**Crystals of space group Amm2 that contain oxygen: band gaps**

For 12 crystals of space group Amm2 that contain oxygen, the band gaps given below were calculated with HSE06, using the unnamed code. The crystal structures were relaxed beforehand with PBEsol, a different method from the one used for these values. Values of the mean atomic mass were not calculated but follow from the composition stated in the formula.

```json
[
  {"crystal": "WSiO5", "mean atomic mass (u)": 41.70, "band gap (eV)": 0.000},
  {"crystal": "Zn7CdO8", "mean atomic mass (u)": 43.63, "band gap (eV)": 2.109},
  {"crystal": "KLaRu2O6", "mean atomic mass (u)": 47.61, "band gap (eV)": 0.000},
  {"crystal": "ScTaPb2O6", "mean atomic mass (u)": 73.63, "band gap (eV)": 3.880},
  {"crystal": "ScNbPb2O6", "mean atomic mass (u)": 64.83, "band gap (eV)": 3.744},
  {"crystal": "ZrSnPb2O6", "mean atomic mass (u)": 72.03, "band gap (eV)": 3.655},
  {"crystal": "ZrHfPb2O6", "mean atomic mass (u)": 78.01, "band gap (eV)": 3.686},
  {"crystal": "Ta3NbO10", "mean atomic mass (u)": 56.84, "band gap (eV)": 4.210},
  {"crystal": "TiFeNiO5", "mean atomic mass (u)": 30.30, "band gap (eV)": 0.000},
  {"crystal": "KLaTi2O6", "mean atomic mass (u)": 36.97, "band gap (eV)": 3.365},
  {"crystal": "BaSrZr2O6", "mean atomic mass (u)": 50.34, "band gap (eV)": 4.834},
  {"crystal": "MgCuO2", "mean atomic mass (u)": 29.96, "band gap (eV)": 0.000}
]
```

In general, the band gap is larger where the mean atomic mass is higher. ZrHfPb2O6 and BaSrZr2O6 are one exception. ZrHfPb2O6 has the higher mean atomic mass of the two, 78.01 u compared with 50.34 u, while its band gap, 3.686 eV, is smaller than that of BaSrZr2O6, 4.834 eV. The tendency is also not followed by KLaRu2O6 relative to KLaTi2O6: with a higher mean atomic mass (47.61 u as opposed to 36.97 u), KLaRu2O6 has a smaller band gap (0.000 eV as opposed to 3.365 eV). The mean band gap is 4.058 eV for the 3 crystals that contain zirconium and 1.923 eV for the rest.

Calculations of this kind do not establish whether all of these crystals can be synthesized, and some of them exist only hypothetically.